Listed below are 10 crystals that contain barium. For each, the minimum optical phonon frequency, maximum zone-centre phonon frequency without LO shift, shear modulus and mean nearest-neighbour distance were calculated with rigid-ion Morse, using LAMMPS.

| crystal | structure | min. optical phonon at Γ (cm⁻¹) | max. phonon at Γ, no LO shift (cm⁻¹) | shear modulus (GPa) | mean nearest-neighbour distance (Å) |
|---|---|---|---|---|---|
| BaLi2O2 | I4_1/amd | −86.3 | 960.53 | 20 | 2.051 |
| BaSrTiO4 | I4mm | 101.1 | 655.97 | 49 | 2.163 |
| BaTiO3 | cubic perovskite | 191.7 | 643.61 | 88 | 2.167 |
| Ba3Ti2SnO9 | Cmmm | 94.2 | 696.17 | 89 | 2.163 |
| Ba2ZrTiO6 | Fm-3m | 121.1 | 856.40 | 89 | 2.180 |
| Ba2CaTi3O9 | P4/mmm | 92.5 | 769.97 | 89 | 2.122 |
| Ba2CaSn3O9 | Cmmm | −45.6 | 786.21 | 90 | 2.205 |
| Ba2CaSn3O9 | P-3m1 | −54.2 | 831.26 | 90 | 2.210 |
| Ba3Zr2SnO9 | Cmmm | 93.0 | 855.47 | 100 | 2.249 |
| Ba7CaZr8O24 | Pm-3m | −47.6 | 943.44 | 102 | 2.265 |

The largest value of the shear modulus is 102 GPa, for Ba7CaZr8O24. The smallest is 20 GPa, for BaLi2O2. A higher shear modulus tends to go with a larger mean nearest-neighbour distance. The rule does not hold for every pair. Ba2CaTi3O9 and BaTiO3 form an exception. The shear modulus of Ba2CaTi3O9 is 89 GPa, against 88 GPa for BaTiO3. The mean nearest-neighbour distance of Ba2CaTi3O9 is 2.122 Å, which is smaller than the 2.167 Å of BaTiO3. The 3 crystals that contain zirconium have a mean shear modulus of 97 GPa. The other crystals have a mean of 74 GPa.

Imaginary phonon frequencies are listed here as negative values. Where one occurs, the structure is not stable in this form.